Values: surface energy and electron affinity of 6 films with (010) faces, obtained from PBEsol calculations run in the unnamed code.

| crystal | crystal structure | film | surface energy (J/m²) | electron affinity (eV) |
|---|---|---|---|---|
| La2ScInO6(010) | P2_1/c | 11.3 Å | 1.167 | 2.74 |
| ThZrTiO6(010) | Cm | 3.9 Å | 0.851 | 3.04 |
| SnPb4TeSe4(010) | R3m | 4.3 Å | 0.267 | 3.38 |
| Pb2TeSe(010) | C2/m | 4.4 Å | 0.254 | 3.51 |
| GaHO2(010) | Pnma | 7.4 Å | 1.367 | 4.12 |
| Li3AlGa2O6(010) | Cm | 13.8 Å | 0.789 | 4.29 |

Here electron affinity and surface energy vary without a clear connection. Of all entries, GaHO2(010) has the highest surface energy, at 1.367 J/m², while Pb2TeSe(010) has the lowest, at 0.254 J/m².